Crystals of two elements: calculated density of states near the Fermi level, Fermi velocity and mean nearest-neighbour distance

The table lists 10 crystals of two elements with their density of states near the Fermi level, Fermi velocity and mean nearest-neighbour distance, calculated with r2SCAN+rVV10 in the unnamed code.

```
crystal     structure  DOS within 0.2 eV of the Fermi level (states/eV per atom)  mean Fermi velocity (×10⁵ m/s)  mean nearest-neighbour distance (Å)
GaBi        rock salt                                                       0.55                           12.63                                 2.95
GaSb        rock salt                                                       0.52                           11.73                                 2.86
GaAs        rock salt                                                       0.52                            9.30                                 2.65
GaP         rock salt                                                       0.50                            8.14                                 2.55
Te2C        CdI2 type                                                       0.60                            7.06                                 2.47
Al2Co    antifluorite                                                       0.60                            5.87                                 2.43
CoGe2        fluorite                                                       0.43                            6.39                                 2.42
NiSi2        fluorite                                                       0.27                            6.59                                 2.33
CoSi2        fluorite                                                       0.32                            7.84                                 2.30
YC2            I4/mmm                                                       0.24                            9.71                                 1.68
```

Crystals with a higher density of states near the Fermi level mostly have a larger mean nearest-neighbour distance as well. Te2C and GaSb go against this tendency: Te2C has the higher density of states near the Fermi level (0.60 states/eV per atom against 0.52 states/eV per atom), yet its mean nearest-neighbour distance, 2.47 Å, is smaller than that of GaSb, 2.86 Å.